Static permittivity, refractive index and birefringence of crystals of two elements

We now look at 7 crystals of two elements. Their static permittivity, refractive index and birefringence, as given below, come from PBEsol calculations carried out in the unnamed code.

```
crystal             static relative permittivity  long-wavelength refractive index  birefringence, extraordinary less ordinary index
GeO2 (rutile)                              14.11                              2.11                                            0.0720
La2Se3 (P-3m1)                             20.32                              2.92                                           -0.0125
SiS2 (P3_221)                               9.38                              2.51                                            0.1680
MgTe (zinc blende)                          7.94                              2.37                                            0.0000
BeTe (zinc blende)                          8.56                              2.75                                            0.0000
SiSe2 (P3_221)                             11.40                              2.88                                            0.3154
SiO2 (P3_221)                               4.70                              1.58                                            0.0101
```

SiSe2 has the highest birefringence of the table, 0.3154. At the other end is La2Se3, with -0.0125. Knowing the refractive index of a crystal here tells us little about its birefringence.